### Table of work function and density of states near the Fermi level for a set of films with (10-11) faces

For 10 films with (10-11) faces, the work function and density of states near the Fermi level have been calculated with r2SCAN, using VASP. The results are collected in the table below. All calculations start from structures that had previously been relaxed with PBEsol.

| crystal | crystal structure | film | work function (eV) | DOS within 0.2 eV of the Fermi level (states/eV per atom) |
|---|---|---|---|---|
| Zr2TaB6(10-11) | – | 13 Å, Ta at the surface | 4.524 | 0.151 |
| Ba2Sr7(10-11) | – | 10 Å, Sr at the surface | 2.478 | 1.475 |
| Li3In2(10-11) | R-3m | 7.8 Å | 3.252 | 0.390 |
| Ag4Au2Pd21(10-11) | – | 11 Å, Au at the surface | 5.091 | 1.448 |
| HfB2(10-11) | – | 15 Å, Hf at the surface | 4.295 | 0.168 |
| Ca2P(10-11) | R-3m | 10.6 Å | 2.516 | 0.462 |
| Cd2Ag4Pd21(10-11) | – | 11 Å, Cd at the surface | 4.640 | 1.234 |
| ZrB2(10-11) | – | 13 Å, Zr at the surface | 4.103 | 0.202 |
| FeNi(10-11) | R-3m | 6.4 Å | 4.571 | 0.835 |
| Y(10-11) | hcp | 5.4 Å | 3.206 | 2.039 |

The work function ranges from 2.478 eV for Ba2Sr7(10-11) to 5.091 eV for Ag4Au2Pd21(10-11). The data do not show any evident connection between the density of states near the Fermi level and the work function. For Ba2Sr7(10-11) and Ag4Au2Pd21(10-11), the densities of states near the Fermi level agree closely, at 1.475 states/eV per atom and 1.448 states/eV per atom, whereas the work functions, 2.478 eV and 5.091 eV, are clearly distinct.